### Table of density and mean nearest-neighbour distance for crystals of space group P4/nmm

For 16 crystals of space group P4/nmm, the table gives the density and mean nearest-neighbour distance as we calculate them with rSCAN, using VASP 6.6.1.

```
crystal,density (g/cm³),mean nearest-neighbour distance (Å)
NaZnAs,4.5,2.7271
HfAg,12.4,2.8751
PdMoGe,9.6,2.5835
Fe2Sb,8.1,2.6446
RbCdSb,5.1,3.2256
NaMgAs,3.0,2.7628
Cu2Sb,8.5,2.5840
PdIrGe,13.1,2.4180
VN,6.2,2.0322
HfAu,16.3,2.8393
CsNaTe,3.9,3.4265
TiAl,3.8,2.8218
NiSiGe,6.2,2.3776
Hf2Sb,12.2,2.8832
NaFeAs,5.0,2.5309
Bi,10.1,3.2587
```

The mean nearest-neighbour distance ranges from 2.0322 Å for VN to 3.4265 Å for CsNaTe. The mean nearest-neighbour distance does not follow the density in any clear way in this set.